Progress table: density and lattice parameter a of crystals with the rock-salt structure

The table below lists the density and lattice parameter a I have calculated so far for 10 crystals with the rock-salt structure, using LAK in VASP.

\begin{tabular}{lrr}
\hline
crystal & density (g/cm³) & a (Å) \\
\hline
NbN & 8.036 & 4.45 \\
PbS & 7.075 & 6.08 \\
ZrC & 6.414 & 4.75 \\
VN & 6.063 & 4.14 \\
YTe & 5.893 & 6.25 \\
ScSb & 5.237 & 5.96 \\
CsI & 3.697 & 7.76 \\
RbI & 3.531 & 7.36 \\
RbBr & 3.377 & 6.88 \\
RbCl & 2.843 & 6.56 \\
\hline
\end{tabular}

I see a general tendency for a larger lattice parameter a to go with a lower density. The trend fails for CsI and RbCl. CsI leads in lattice parameter a, 7.76 Å to 6.56 Å, and yet its density of 3.697 g/cm³ is higher than the 2.843 g/cm³ of RbCl.

I find the largest lattice parameter a for CsI, at 7.76 Å, and the smallest lattice parameter a for VN, at 4.14 Å. The mean lattice parameter a differs between the two groups, at 6.93 Å for the 3 crystals that contain rubidium and 5.63 Å for all others.